### Worked example with crystals of space group C2: bulk modulus, mean nearest-neighbour distance, density and Young's modulus

The table below lists the bulk modulus, mean nearest-neighbour distance, density and Young's modulus of 10 crystals of space group C2, all calculated with PET-OMat-S in UPET.

| crystal | bulk modulus (GPa) | mean nearest-neighbour distance (Å) | density (g/cm³) | Young's modulus (GPa) |
|---|---|---|---|---|
| Mg2WMoO8 | 42 | 1.87 | 4.70 | 76.41 |
| Ni3Pd3C2 | 174 | 1.95 | 9.27 | 137.97 |
| Hf2Nb4B5 | 187 | 2.28 | 8.49 | 295.22 |
| Sc2Cu2SeS3 | 67 | 2.38 | 3.71 | 33.94 |
| Zn2Ge2SbP3 | 63 | 2.40 | 4.53 | 99.81 |
| ZnSiSbAs | 55 | 2.49 | 4.79 | 82.14 |
| V2Si3Ge | 163 | 2.49 | 5.38 | 293.29 |
| AlGa2In3As6 | 53 | 2.55 | 5.00 | 75.62 |
| Ta3Si2Ge4 | 160 | 2.63 | 10.35 | 253.68 |
| TaInAs | 92 | 2.70 | 10.48 | 112.93 |

Next, compare Young's modulus and density. In this table, a higher Young's modulus usually goes along with a higher density. Looking closely, Hf2Nb4B5 and TaInAs do not fit the pattern. The Young's modulus is 295.22 GPa for Hf2Nb4B5 and 112.93 GPa for TaInAs, while the density is 8.49 g/cm³ for Hf2Nb4B5 and 10.48 g/cm³ for TaInAs, so the density of Hf2Nb4B5 is lower. A second exception appears when we compare Zn2Ge2SbP3 with AlGa2In3As6. Of the two, Zn2Ge2SbP3 has the higher Young's modulus (99.81 GPa against 75.62 GPa), yet its density is lower than that of AlGa2In3As6 (4.53 g/cm³ against 5.00 g/cm³). Among these crystals, TaInAs has the highest density (10.48 g/cm³). The lowest value, 3.71 g/cm³, is found for Sc2Cu2SeS3. Compare Hf2Nb4B5 and V2Si3Ge: their Young's modulus is nearly the same (295.22 GPa and 293.29 GPa), but their density differs clearly (8.49 g/cm³ and 5.38 g/cm³).